Band gaps of crystals that contain zinc

Table 1 gives calculated values of band gaps for 11 crystals that contain zinc. The calculations used PBEsol+D3 and were run in PySCF. All calculations start from structures that had been relaxed with PBEsol. The mean atomic mass requires no calculation beyond the formula of each crystal.

| crystal | structure | band gap (eV) | mean atomic mass (u) |
|---|---|---|---|
| ZnCd3Te4 | P-43m | 0.794 | 114 |
| ZnCd3Se4 | P-43m | 0.581 | 90 |
| KZnSb | P-6m2 | 0.496 | 75 |
| Zn3TeSeS | P3m1 | 0.284 | 72 |
| ZnCd3S4 | P-43m | 1.149 | 66 |
| Zn2SeS | P-4m2 | 1.488 | 60 |
| Zn2SeS | Cm | 1.534 | 60 |
| Zn2SeS | R3m | 1.357 | 60 |
| Zn3SeS2 | P3m1 | 1.292 | 57 |
| ZnGa4CdO8 | F-43m | 1.889 | 42 |
| K4ZnP2 | R-3m | 1.006 | 41 |

Where the mean atomic mass is higher, the band gap is usually smaller. Zn2SeS (P-4m2) runs against this tendency when compared with K4ZnP2. Its mean atomic mass is higher, with 60 u as opposed to 41 u. Its band gap, however, is larger, with 1.488 eV as opposed to 1.006 eV. The tendency also fails for ZnCd3Te4 and Zn3TeSeS. Of the two, ZnCd3Te4 has the higher mean atomic mass, at 114 u, while Zn3TeSeS has 72 u. The band gap of ZnCd3Te4, at 0.794 eV, is larger than that of Zn3TeSeS, at 0.284 eV. At 1.889 eV, the band gap of ZnGa4CdO8 is the largest in the set. At 0.284 eV, that of Zn3TeSeS is the smallest. Compared with measured values, band gaps from PBEsol+D3 are usually too small.